This section reports calculated volume per atom and elastic constant C44 for 16 crystals of two elements. All values were obtained with PBEsol as implemented in VASP.

| crystal | volume per atom (Å³) | C44 (GPa) |
|---|---|---|
| Si3As4 (P-43m) | 21.169 | 51 |
| WS3 (P6/mmm) | 27.270 | 18 |
| Ta3Nb (Fm-3m) | 17.627 | 63 |
| NiRh2 (P-3m1) | 12.608 | 128 |
| NaAg (CsCl type) | 21.289 | 25 |
| CuSe (rock salt) | 16.115 | 22 |
| SrSi2 (P4_132) | 22.843 | 47 |
| MnHg (P4/mmm) | 17.199 | 56 |
| ZrS (WC type) | 17.296 | 145 |
| SiS2 (I-42d) | 21.654 | 33 |
| LuPt3 (Cu3Au type) | 16.148 | 119 |
| PbBr2 (fluorite) | 32.043 | 6 |
| TiMo3 (R-3m) | 15.275 | 95 |
| GaPt (P2_13) | 14.738 | 61 |
| CsBr (CsCl type) | 38.295 | 8 |
| WMo (CsCl type) | 15.522 | 128 |

No crystal in the table exceeds the elastic constant C44 of ZrS, which is 145 GPa, and none falls below that of PbBr2, which is 6 GPa. Crystals with a larger volume per atom tend to have a lower elastic constant C44, although the relation is not strict. The tendency does not hold for ZrS and GaPt: with 17.296 Å³ the volume per atom of ZrS is larger than the 14.738 Å³ of GaPt, while the elastic constant C44 of ZrS, 145 GPa, is higher than that of GaPt, 61 GPa. With a volume per atom of 17.627 Å³, Ta3Nb is close to ZrS (17.296 Å³). Their elastic constants C44, however, are clearly different: 63 GPa for Ta3Nb and 145 GPa for ZrS.